We calculate the density of states near the Fermi level, density and mean nearest-neighbour distance of 10 crystals that contain zirconium with LAK in VASP and collect the values in the table below. The mean atomic mass does not come from the calculations. It follows from the formula.

| crystal | structure | DOS within 0.2 eV of the Fermi level (states/eV per atom) | density (g/cm³) | mean nearest-neighbour distance (Å) | mean atomic mass (u) |
|---|---|---|---|---|---|
| ZrTa3C4 | Cmmm | 0.3 | 12.042 | 2.25 | 85 |
| ZrHfN2 | P4/mmm | 0.3 | 10.248 | 2.29 | 74 |
| ZrHfN2 | P-6m2 | 0.3 | 10.219 | 2.29 | 74 |
| Zr4HfN5 | I4/m | 0.3 | 8.306 | 2.28 | 61 |
| ZrMo2 | cubic Laves | 0.5 | 8.216 | 2.88 | 94 |
| Zr2HfTaSi4 | Pmm2 | 0.4 | 7.595 | 2.69 | 82 |
| Zr5CN4 | C2/m | 0.3 | 6.911 | 2.29 | 52 |
| Zr4BN3 | Pm-3m | 0.3 | 6.691 | 2.35 | 52 |
| ZrH2 | I4/mmm | 0.2 | 5.458 | 2.10 | 31 |
| Sc3ZrN4 | Pm-3m | 0.1 | 4.947 | 2.28 | 35 |

Crystals with a higher density of states near the Fermi level mostly have a larger mean nearest-neighbour distance as well. ZrTa3C4 breaks the pattern relative to Sc3ZrN4. Its density of states near the Fermi level is higher (0.3 states/eV per atom against 0.1 states/eV per atom), and still its mean nearest-neighbour distance is smaller (2.25 Å against 2.28 Å).